Crystals that contain antimony, calculated density and density of states near the Fermi level

The table below lists the density and density of states near the Fermi level of 9 crystals that contain antimony, calculated at the LDA level with CP2K.

| crystal | density (g/cm³) | DOS within 0.2 eV of the Fermi level (states/eV per atom) |
|---|---|---|
| RbMnSb (P4/nmm) | 4.987 | 0.7 |
| InBSbAs (R3m) | 6.556 | 0.4 |
| Ga2SbP (R3m) | 5.130 | 0.0 |
| GeSb (rock salt) | 6.972 | 0.5 |
| VSbSe4 (P2/m) | 6.134 | 0.5 |
| AlGa2SbN2 (P3m1) | 5.634 | 0.2 |
| In2SbN (R3m) | 6.561 | 0.3 |
| ZrGeSb (P4/nmm) | 7.817 | 0.3 |
| Ni3Si5Sb (P3m1) | 5.686 | 0.2 |

The highest density of states near the Fermi level belongs to RbMnSb (0.7 states/eV per atom) and the lowest to Ga2SbP (0.0 states/eV per atom). Comparing density with density of states near the Fermi level across the table shows no obvious pattern.